**Band gap and lattice parameter a for a set of crystals of space group Fd-3m that contain aluminium**

I calculated the band gap and lattice parameter a of 8 crystals of space group Fd-3m that contain aluminium with r2SCAN, using GPAW 26.7.0, and collected the results in the table below.

| crystal | band gap (eV) | a (Å) |
|---|---|---|
| ZnAl | 0.00 | 6.329 |
| LiAl | 0.00 | 6.357 |
| MgAl | 0.00 | 6.707 |
| KAlO2 | 3.68 | 8.008 |
| AlTlO2 | 2.59 | 8.021 |
| RbAlO2 | 4.22 | 8.051 |
| CsAlO2 | 5.31 | 8.151 |
| AlH3 | 3.82 | 9.001 |

Of all the crystals here, AlH3 has the largest lattice parameter a (9.001 Å) and ZnAl the smallest lattice parameter a (6.329 Å). I see a tendency for crystals with a larger lattice parameter a to have a larger band gap too, with some exceptions. AlTlO2 has a larger lattice parameter a than KAlO2 (8.021 Å against 8.008 Å), yet its band gap is smaller (2.59 eV against 3.68 eV). Along KAlO2 8.008 Å, RbAlO2 8.051 Å, CsAlO2 8.151 Å, only one element changes, down a group, and each step raises the lattice parameter a. I split the table into the 4 crystals that contain oxygen and the others. The mean lattice parameter a is 8.058 Å for the first group and 7.098 Å for the second.